Calculations with VASP at the r2SCAN level supply the band gap, density and mean nearest-neighbour distance of the 8 crystals of space group R3 that contain tin assembled in the table. Unlike the other entries, the mean atomic mass is taken from the formula rather than from the calculations.

```
crystal    mean atomic mass (u)  band gap (eV)  density (g/cm³)  mean nearest-neighbour distance (Å)
SnBiPS6                      61          0.933            4.508                               2.3575
SnAsPS6                      46          0.439            3.717                               2.3078
SiGe4Sn3                     84          0.000            5.692                               2.5331
SnSbPS6                      52          0.482            3.923                               2.3399
InCuSn2O6                    51          0.000            6.840                               2.0467
GaCuSn2O6                    47          0.000            6.823                               2.0116
Si4GeSn3                     68          0.000            4.823                               2.4904
Ge5Sn3                       90          0.000            5.977                               2.5688
```

Of the crystals in the table, Ge5Sn3 has the largest mean nearest-neighbour distance, at 2.5688 Å, while GaCuSn2O6 has the smallest, at 2.0116 Å. Taken together, the entries show the mean atomic mass growing with the mean nearest-neighbour distance in most cases, so that a larger mean nearest-neighbour distance mostly goes with a higher mean atomic mass. One pair that goes against it is SnAsPS6 and InCuSn2O6. Although SnAsPS6 has the larger mean nearest-neighbour distance, 2.3078 Å compared with 2.0467 Å, its mean atomic mass of 46 u is lower than the 51 u of InCuSn2O6.